Crystals that contain oxygen compared by effective hole mass, formation energy, band gap and mean nearest-neighbour distance

Below are PBE values of effective hole mass, formation energy, band gap and mean nearest-neighbour distance for 7 crystals that contain oxygen, obtained with VASP 6.6.1.

| crystal | hole mass (mₑ) | formation energy (eV/atom) | band gap (eV) | mean nearest-neighbour distance (Å) |
|---|---|---|---|---|
| Sc2Si2O7 (C2/m) | 3.25 | -3.174 | 4.29 | 1.7240 |
| Si3GeSn4O16 (Pmm2) | 1.48 | -1.892 | 1.71 | 1.8498 |
| TaAlO4 (I4_1md) | 1.88 | -2.898 | 2.62 | 1.9195 |
| Lu4AlGa3O12 (R3) | 1.86 | -2.802 | 3.25 | 2.0369 |
| NaLaTi4Pb2O12 (P-42m) | 1.18 | -2.673 | 1.75 | 2.0988 |
| La3Ge2N3O4 (I-4m2) | 1.11 | -1.775 | 0.34 | 2.1461 |
| Mg2ZnCdO4 (I4/mmm) | 0.72 | -1.847 | 0.53 | 2.1683 |

Effective hole mass and mean nearest-neighbour distance tend to move in opposite directions across the table. The trend does not hold for TaAlO4 and Si3GeSn4O16: with a larger effective hole mass (1.88 mₑ against 1.48 mₑ), TaAlO4 has a larger mean nearest-neighbour distance (1.9195 Å against 1.8498 Å). The mean nearest-neighbour distance is largest for Mg2ZnCdO4, at 2.1683 Å, and smallest for Sc2Si2O7, at 1.7240 Å.